**Calculated values: ionisation energy and band gap of films with (11-20) faces that contain arsenic**

Calculations with optB86b-vdW in VASP supplied the ionisation energy and band gap of the 7 films with (11-20) faces that contain arsenic shown in the table. Before these calculations, the structures had been relaxed using PBE.

```
crystal                crystal structure                     film  ionisation energy (eV)  band gap (eV)
ZnSiAsP(11-20)                         –   8 Å, As at the surface                   5.103           0.15
ZnGeAsP(11-20)                       R3m                    8.0 Å                   5.062           0.25
Ga5In10Sb4As11(11-20)                  –  11 Å, Sb at the surface                   4.819           0.53
GaIn2As3(11-20)                        –  11 Å, As at the surface                   5.008           0.58
ScAlAs2(11-20)                      R-3m                    3.8 Å                   4.985           0.91
Ga2SbAs(11-20)                      P3m1                    8.4 Å                   5.070           1.03
Al2InAs3(11-20)                     P3m1                    8.3 Å                   5.350           1.21
```

In these crystals, the ionisation energy and the band gap do not appear to be related in any clear way. A close match in ionisation energy between ZnGeAsP(11-20) (5.062 eV) and Ga2SbAs(11-20) (5.070 eV) does not extend to the band gap, which is 0.25 eV and 1.03 eV respectively. The ionisation energy ranges from 4.819 eV for Ga5In10Sb4As11(11-20) to 5.350 eV for Al2InAs3(11-20).